# Calculated work function and density of states near the Fermi level of films that contain aluminium

The table lists the work function and density of states near the Fermi level of 8 films that contain aluminium, calculated with LDA in GPAW. Structures come from an earlier relaxation with PBEsol.

```
crystal              crystal structure                     film  work function (eV)  DOS within 0.2 eV of the Fermi level (states/eV per atom)
YAl(110)                     CsCl type                   10.1 Å                3.49                                                       0.60
Mg3Sc3Al2(111)                       –  10 Å, Mg at the surface                4.06                                                       1.02
HfAl2(10-10)                  P6_3/mmc                   13.5 Å                4.13                                                       0.45
Al6In(100)                           –  14 Å, Al at the surface                4.16                                                       0.43
Zn2Al16In3(100)                      –  14 Å, Zn at the surface                4.36                                                       0.40
Sc3Ta3AlGa3In2(110)                  –   7 Å, In at the surface                4.36                                                       0.91
AlIn2Sb2N(100)                   I-4m2                    8.2 Å                4.42                                                       0.17
AlPt(110)                            –   9 Å, Al at the surface                4.94                                                       0.39
```

Sorting by work function roughly reverses the order by density of states near the Fermi level: a larger work function mostly goes with a lower density of states near the Fermi level. Sc3Ta3AlGa3In2(110) goes against this tendency. Its work function is larger than that of HfAl2(10-10) (4.36 eV against 4.13 eV), yet its density of states near the Fermi level is higher (0.91 states/eV per atom against 0.45 states/eV per atom). Across the table the density of states near the Fermi level ranges from 0.17 states/eV per atom for AlIn2Sb2N(100) to 1.02 states/eV per atom for Mg3Sc3Al2(111).